For 9 films that contain arsenic, the band gap and ionisation energy given below were calculated at the LDA level using GPAW. Prior to these calculations, all structures were relaxed using r2SCAN.

| crystal | crystal structure | film | band gap (eV) | ionisation energy (eV) |
|---|---|---|---|---|
| Al4Sb2AsP(010) | Cm | 4.1 Å | 1.844 | 5.53 |
| GaInAs2(11-20) | P3m1 | 6.2 Å | 0.830 | 5.46 |
| GaAlAs2(100) | Pmn2_1 | 8.1 Å | 1.060 | 5.38 |
| MgBe2As2(11-20) | P-3m1 | 7.5 Å | 1.117 | 5.17 |
| Ga2AsN(11-20) | R3m | 7.2 Å | 0.532 | 5.17 |
| AlIn2As3(100) | I-4m2 | 10.5 Å | 0.742 | 5.14 |
| AlGa2Sb2As(11-20) | P3m1 | 8.5 Å | 0.775 | 5.00 |
| SbAs(11-20) | R3m | 6.1 Å | 0.461 | 4.96 |
| GaAs(001) | Pa-3 | 10.6 Å | 0.595 | 4.92 |

Ionisation energy and band gap broadly go together in this set, with a higher ionisation energy usually matched by a larger band gap. Ga2AsN(11-20) and AlGa2Sb2As(11-20) run against this tendency. The ionisation energy of Ga2AsN(11-20) is higher (5.17 eV against 5.00 eV), yet its band gap is smaller (0.532 eV against 0.775 eV). Among the crystals listed, Al4Sb2AsP(010) has the highest ionisation energy (5.53 eV) and GaAs(001) the lowest (4.92 eV).